### Calculated linear thermal expansion coefficient at 300 K, Grüneisen parameter and entropy at 298 K for crystals that contain cadmium

Calculations with PBEsol in Quantum ESPRESSO gave the linear thermal expansion coefficient at 300 K, Grüneisen parameter and entropy at 298 K of 10 crystals that contain cadmium, which are collected in the table.

| crystal | structure | linear thermal expansion at 300 K (×10⁻⁶/K) | Grüneisen parameter at 300 K | entropy at 298 K (J/(K·mol of atoms)) |
|---|---|---|---|---|
| MgCdTe2 | P3m1 | 3.6 | 0.36 | 43.49 |
| SrCd | CsCl type | 21.8 | 1.40 | 51.35 |
| BaSrCd4As4 | C2/m | 14.3 | 1.44 | 42.63 |
| Ca3Tl2Cd | P-3m1 | 20.0 | 1.50 | 47.02 |
| Ga2CdSe4 | I-4 | 8.6 | 0.62 | 38.05 |
| SrCd3O4 | Pm-3m | 16.4 | 2.32 | 29.91 |
| SrCd2As2 | P-3m1 | 14.5 | 1.43 | 41.96 |
| CdZnS2 | R3m | 5.8 | 0.68 | 32.86 |
| CdHgSeS | P3m1 | 3.4 | 0.39 | 43.70 |
| CdHgS2 | Cm | 2.3 | 0.27 | 40.31 |

A larger Grüneisen parameter mostly goes together with a larger linear thermal expansion coefficient at 300 K in this table. An exception is found in BaSrCd4As4 and SrCd: the Grüneisen parameter of BaSrCd4As4 is larger (1.44 against 1.40), but its linear thermal expansion coefficient at 300 K of 14.3 ×10⁻⁶/K is smaller than the 21.8 ×10⁻⁶/K of SrCd. Averaged over the 4 crystals that contain strontium, the Grüneisen parameter is 1.65, against 0.64 for the remaining crystals. The Grüneisen parameter ranges from 0.27 for CdHgS2 to 2.32 for SrCd3O4.